Values of ionisation energy, electron affinity and band gap were calculated for 6 films that contain antimony using LDA in PySCF 2.15.1 and are tabulated here. All structures had previously been relaxed with PBEsol.

```
crystal,crystal structure,film,ionisation energy (eV),electron affinity (eV),band gap (eV)
AlSb(11-20),wurtzite,10.9 Å,5.166,4.05,1.111
In4SbPN2(100),–,"8 Å, Sb at the surface",5.255,4.30,0.959
AlIn2SbAs2(010),Imm2,4.3 Å,4.969,4.03,0.938
AlBSbAs(11-20),P3m1,3.8 Å,5.188,4.44,0.744
Ge2Sb2Te5(010),Cm,6.0 Å,4.603,4.12,0.478
LaSbTe(101),P4/nmm,7.9 Å,5.208,4.94,0.266
```

Of the crystals in the table, LaSbTe(101) has the largest electron affinity, at 4.94 eV, and AlIn2SbAs2(010) has the smallest electron affinity, at 4.03 eV. As a rule, the ionisation energy rises as the electron affinity rises, although individual crystals deviate. Compare AlBSbAs(11-20) and In4SbPN2(100): the electron affinity is 4.44 eV for AlBSbAs(11-20) and 4.30 eV for In4SbPN2(100), so AlBSbAs(11-20) has the larger electron affinity. Its ionisation energy is nevertheless lower, at 5.188 eV against 5.255 eV.